**Calculated change in volume per atom and distance to the site's neighbours: platinum-doped crystals**

The table lists change in volume per atom and distance to the site's neighbours for 9 platinum-doped crystals, calculated with EAM in LAMMPS.

```json
[
  {"crystal": "TaCo2", "crystal structure": "cubic Laves", "defect": "Pt-doped, cell of 24 atoms", "change in volume (%)": 1.597, "mean distance to neighbours (Å)": 2.45},
  {"crystal": "MgCu2", "crystal structure": "cubic Laves", "defect": "Pt-doped, cell of 24 atoms", "change in volume (%)": 0.577, "mean distance to neighbours (Å)": 2.52},
  {"crystal": "FeCo4Ni4", "crystal structure": "I4/mmm", "defect": "Pt-doped, cell of 27 atoms", "change in volume (%)": 0.641, "mean distance to neighbours (Å)": 2.53},
  {"crystal": "Cu", "crystal structure": "fcc", "defect": "Pt-doped, cell of 27 atoms", "change in volume (%)": -0.012, "mean distance to neighbours (Å)": 2.57},
  {"crystal": "Cu3Pd", "crystal structure": "Cu3Au type", "defect": "Pt-doped, cell of 32 atoms", "change in volume (%)": -0.742, "mean distance to neighbours (Å)": 2.59},
  {"crystal": "FePd", "crystal structure": "R-3m", "defect": "Pt-doped, cell of 32 atoms", "change in volume (%)": 0.495, "mean distance to neighbours (Å)": 2.68},
  {"crystal": "Al6CuAg", "crystal structure": "P4/mmm", "defect": "Pt-doped, cell of 32 atoms", "change in volume (%)": -0.072, "mean distance to neighbours (Å)": 2.82},
  {"crystal": "CuAu3", "crystal structure": "Cu3Au type", "defect": "Pt-doped, cell of 32 atoms", "change in volume (%)": 0.531, "mean distance to neighbours (Å)": 2.82},
  {"crystal": "Ti", "crystal structure": "hcp", "defect": "Pt-doped, cell of 36 atoms", "change in volume (%)": -0.623, "mean distance to neighbours (Å)": 2.91}
]
```

As a tendency, change in volume per atom is smaller in crystals whose distance to the site's neighbours is larger. The tendency does not hold for Pt-doped CuAu3 and Pt-doped Cu3Pd. Although the distance to the site's neighbours of Pt-doped CuAu3 (2.82 Å) is larger than that of Pt-doped Cu3Pd (2.59 Å), its change in volume per atom (0.531 %) is larger than that of Pt-doped Cu3Pd (-0.742 %). Of the crystals listed, Pt-doped TaCo2 has the largest change in volume per atom and Pt-doped Cu3Pd the smallest.